Calculations with PET-MAD-S 1.6 in UPET give the formation energy and elastic constant C44 listed below for 9 crystals of space group P-43m that contain phosphorus. Unlike the other columns, the mean atomic mass is not calculated but taken from the formula.

```
crystal,mean atomic mass (u),formation energy (eV/atom),C44 (GPa)
Cu4SnP4,55.2,0.11,23.1
Zn3As2P4,52.2,0.09,19.0
InB3P4,33.9,-0.02,90.6
In4AsP3,78.4,-0.37,38.6
Al4AsP3,34.5,-0.70,59.0
Al4P3N,26.9,-0.77,81.5
Al4PN3,22.6,-1.13,135.5
Y4P2Se3,72.7,-1.47,1.3
Y4P2S3,57.1,-1.62,6.7
```

Of all crystals listed, Al4PN3 has the highest elastic constant C44 (135.5 GPa), while Y4P2Se3 has the lowest (1.3 GPa). On the whole, a higher elastic constant C44 goes together with a lower mean atomic mass in this table.

One exception concerns In4AsP3 and Zn3As2P4. The elastic constant C44 is higher for In4AsP3 (38.6 GPa) than for Zn3As2P4 (19.0 GPa), while the mean atomic mass of In4AsP3, at 78.4 u, is higher than that of Zn3As2P4, at 52.2 u. For the 3 crystals that contain aluminium, the elastic constant C44 averages 92.0 GPa. The other crystals average 29.9 GPa.